The table lists electron affinity and minimum direct gap for 20 films that contain calcium, all calculated with HSE06@PBE in GPAW. Structures were relaxed beforehand with PBE.

```
crystal          crystal structure                    film  electron affinity (eV)  minimum direct gap (eV)
CaCd2As2(11-20)              P-3m1                   6.7 Å                     4.0                     0.70
CaPbB4C4(100)                 I422                   8.1 Å                     3.8                     1.14
Ca4LiGaAs4(010)                 Cm                   8.5 Å                     3.1                     1.00
CaMgGe(110)           half-Heusler                   9.6 Å                     2.8                     1.14
CaMgH4(100)                 P2_1/m                  11.5 Å                     2.7                     4.19
CaMgC4(010)                     Cm                   7.4 Å                     2.7                     4.20
CaMg2Sb2(0001)               P-3m1                  15.2 Å                     2.4                     2.24
SrCaGe(001)                   Pnma                   9.2 Å                     2.3                     0.43
Ca2NF(11-20)                  R-3m                   3.5 Å                     1.7                     1.60
CaH2(100)                     Pnma                  11.8 Å                     1.7                     4.48
CaCN2(11-20)                  R-3m                   3.7 Å                     1.6                     4.59
BaCa2F6(010)                  Immm                  11.7 Å                     1.6                     7.33
Ca2NCl(11-20)                P-3m1                   7.2 Å                     1.5                     1.79
CaBe2CS(11-20)                P3m1                   3.4 Å                     1.5                     1.76
CaClF(11-20)              P6_3/mmc                   7.8 Å                     1.4                     6.85
CaF2(111)                        –  13 Å, F at the surface                     1.2                     8.89
Ca4ZnO5(110)                  I4/m                  21.1 Å                     1.2                     3.75
SrCa2F6(110)                  Immm                  13.0 Å                     1.1                     8.54
BaCaF4(11-20)                 R-3m                   4.2 Å                     0.9                     7.74
CaHF(110)             half-Heusler                   5.8 Å                     0.8                     5.20
```

On the whole, electron affinity and minimum direct gap move in opposite directions. Where the electron affinity is larger, the minimum direct gap is mostly smaller. An exception is CaMgC4(010) against CaBe2CS(11-20). Its electron affinity is larger (2.7 eV against 1.5 eV), yet its minimum direct gap is larger (4.20 eV against 1.76 eV). Those that contain fluorine, 7 in number, average a minimum direct gap of 6.59 eV. For the other crystals the mean is 2.42 eV. CaF2(111) has the largest minimum direct gap of the set, 8.89 eV, while the smallest minimum direct gap is that of SrCaGe(001), 0.43 eV.